Results: bulk modulus, Poisson's ratio, Drude plasma energy and mean nearest-neighbour distance of crystals with the Heusler structure that contain molybdenum

The table below lists the bulk modulus, Poisson's ratio, Drude plasma energy and mean nearest-neighbour distance of 7 crystals with the Heusler structure that contain molybdenum, as calculated with r2SCAN in the unnamed code.

| crystal | bulk modulus (GPa) | Poisson's ratio | Drude plasma energy (eV) | mean nearest-neighbour distance (Å) |
|---|---|---|---|---|
| ZrNbMo2 | 186.2 | 0.4174 | 8.06 | 2.83 |
| TiNbMo2 | 201.2 | 0.4143 | 7.76 | 2.76 |
| TaNbMo2 | 233.5 | 0.3482 | 8.09 | 2.79 |
| NbWMo2 | 261.5 | 0.3046 | 7.59 | 2.76 |
| AlRu2Mo | 262.0 | 0.3340 | 3.88 | 2.63 |
| TaWMo2 | 269.6 | 0.3063 | 7.42 | 2.76 |
| RuWMo2 | 290.1 | 0.3466 | 7.51 | 2.71 |

The smallest mean nearest-neighbour distance was calculated for AlRu2Mo, 2.63 Å, whereas ZrNbMo2 reaches the largest mean nearest-neighbour distance in the set, 2.83 Å. The mean nearest-neighbour distances roughly follow the Drude plasma energies, with the larger mean nearest-neighbour distances found mostly among the crystals of higher Drude plasma energy. This does not hold for TaNbMo2 compared with ZrNbMo2. With a higher Drude plasma energy, 8.09 eV versus 8.06 eV, TaNbMo2 nonetheless has a smaller mean nearest-neighbour distance, 2.79 Å versus 2.83 Å.